Runs with rVV10 in the unnamed code give the elastic constant C11, volume per atom and shear modulus of 12 crystals that contain gallium shown below. Unlike the other values, the mean atomic mass follows directly from the formula.

```
crystal             C11 (GPa)  volume per atom (Å³)  mean atomic mass (u)  shear modulus (GPa)
Ga4TeSe3 (P3m1)            77                  27.2                    80                 15.9
Ga2TeSe (R3m)              74                  28.5                    87                 16.7
Ga2Fe2O5 (P-3m1)          219                  11.4                    37                 44.3
GaGeTe3 (P-31m)            65                  31.0                   105                 12.1
Ga2TeSe2 (R-3m)            88                  24.8                    85                  9.7
GaInSeS (P-6m2)            77                  26.5                    74                 15.9
Ga2CoS4 (P-3m1)           116                  19.7                    47                 22.3
Ga4TeSeS2 (P3m1)           85                  25.4                    69                 17.6
Ga2Te2Se (R-3m)            71                  26.4                    95                  9.9
ZnGa2SiAs4 (I-42m)         99                  23.3                    67                 39.8
Ga4BiSb3 (I4mm)            53                  27.4                   107                  8.6
TiGaCl6 (R3)               52                  23.9                    41                 10.5
```

The elastic constant C11 ranges from 52 GPa for TiGaCl6 to 219 GPa for Ga2Fe2O5. Across the table, elastic constants C11 and shear moduli mostly rise together. Compare Ga2TeSe2 with Ga2TeSe: the elastic constant C11 of Ga2TeSe2 is higher at 88 GPa (against 74 GPa), but its shear modulus of 9.7 GPa is lower than the 16.7 GPa of Ga2TeSe.